Elemental crystals: computed Poisson's ratio and shear modulus

The table below lists Poisson's ratio and shear modulus for 11 elemental crystals, all calculated with LDA in VASP.

| crystal | structure | Poisson's ratio | shear modulus (GPa) |
|---|---|---|---|
| Al | hcp | 0.3734 | 22.21 |
| Fe | fcc | 0.2596 | 200.61 |
| Sc | fcc | 0.2966 | 27.76 |
| Cu | fcc | 0.3481 | 63.08 |
| C | I4/mmm | 0.1248 | 433.23 |
| Pb | hcp | 0.3797 | 13.97 |
| Zr | P6/mmm | 0.3228 | 43.34 |
| C | R-3m | 0.2045 | 116.97 |
| Ru | hcp | 0.2530 | 220.38 |
| Ti | P6/mmm | 0.2946 | 60.48 |
| Rh | fcc | 0.2581 | 185.51 |

The shear modulus is highest for C (I4/mmm), at 433.23 GPa, and lowest for Pb, at 13.97 GPa. In most cases a higher Poisson's ratio goes along with a lower shear modulus. Compare Fe with C (R-3m): Fe has the higher Poisson's ratio, 0.2596 against 0.2045, and still its shear modulus is higher, 200.61 GPa against 116.97 GPa. The same kind of exception shows up for Cu and Sc. Although Cu has the higher Poisson's ratio of the two (0.3481 vs. 0.2966), its shear modulus of 63.08 GPa is higher than the 27.76 GPa of Sc.